The table below lists the c-axis lattice thermal conductivity at 300 K and effective electron mass of 12 crystals of four elements, which I calculated with r2SCAN in the unnamed code. Mean atomic mass is fixed by the formula, so it is not a result of these calculations.

```
crystal,structure,c-axis lattice thermal conductivity at 300 K (W/(m K)),electron mass (mₑ),mean atomic mass (u)
Mg2Zn2CdTe5,I-4m2,4.20,0.15,92.98
GaCd2AgSe4,I-42m,2.08,0.10,89.79
Al3Ga3Sb5As,P3m1,16.32,0.15,81.15
Al2In4As5P,P3m1,12.62,0.07,76.57
AlGaInAs3,P3m1,16.49,0.06,72.72
Al2GaSbAs2,P3m1,23.75,0.08,65.88
AlGaIn4P6,P3m1,24.50,0.14,61.82
AlGa5As2P4,P3m1,16.53,0.25,54.11
Al6SbAs3P2,P3m1,17.57,0.39,47.53
AlGa2In2N5,I-4m2,46.30,0.14,46.61
Mg2Zn2CdS5,I-4m2,6.62,0.24,45.21
B3SbAsP,P3m1,84.08,0.32,43.35
```

B3SbAsP has the highest c-axis lattice thermal conductivity at 300 K in the table, at 84.08 W/(m K), and GaCd2AgSe4 the lowest c-axis lattice thermal conductivity at 300 K, at 2.08 W/(m K). In general, a higher mean atomic mass goes with a lower c-axis lattice thermal conductivity at 300 K in this set, with some exceptions. I find that Al2GaSbAs2 and Mg2Zn2CdS5 break the tendency. Al2GaSbAs2 has the higher mean atomic mass (65.88 u to 45.21 u), while its c-axis lattice thermal conductivity at 300 K, 23.75 W/(m K), is higher than that of Mg2Zn2CdS5, 6.62 W/(m K). Mean c-axis lattice thermal conductivity at 300 K: 4.30 W/(m K) for the 3 crystals that contain cadmium, 28.68 W/(m K) for the others.